### Calculated density, volume per atom and density of states near the Fermi level of crystals of space group I4/mmm

SIESTA calculations with vdW-DF-C09 gave the density, volume per atom and density of states near the Fermi level of the 15 crystals of space group I4/mmm in the table. The mean atomic mass is given by the formula rather than calculated.

```
crystal	mean atomic mass (u)	density (g/cm³)	volume per atom (Å³)	DOS within 0.2 eV of the Fermi level (states/eV per atom)
Li2PdH2	24.46	4.19	9.7	0.08
Sc2BC2	24.95	3.57	11.6	0.36
Ag2BC2	50.11	6.75	12.3	0.36
Al2Cu	39.17	4.49	14.5	0.34
Al2Mo	49.97	5.43	15.3	0.94
Pt2Si	139.41	14.85	15.6	0.24
SrCo2P2	53.49	5.58	15.9	0.74
TaAs2	110.26	10.90	16.8	0.46
NbAs2	80.92	7.97	16.9	0.48
K2AgF4	37.44	3.62	17.2	0.40
Ti2Cd	69.38	6.52	17.7	0.64
BaNi2P2	63.33	5.90	17.8	0.73
Hf2Cu	140.18	12.91	18.0	0.52
HgGe4S5	65.14	5.44	19.9	0.13
Cd5Te4S	110.45	7.03	26.1	0.35
```

The largest volume per atom belongs to Cd5Te4S, at 26.1 Å³, and the smallest volume per atom to Li2PdH2, at 9.7 Å³. A higher mean atomic mass generally goes with a larger volume per atom here, though not in every case.

The tendency fails for Pt2Si compared with BaNi2P2. Its mean atomic mass is higher (139.41 u against 63.33 u), but its volume per atom is smaller (15.6 Å³ against 17.8 Å³). Although TaAs2 and Cd5Te4S almost match in mean atomic mass, at 110.26 u and 110.45 u, their volumes per atom differ clearly, at 16.8 Å³ and 26.1 Å³.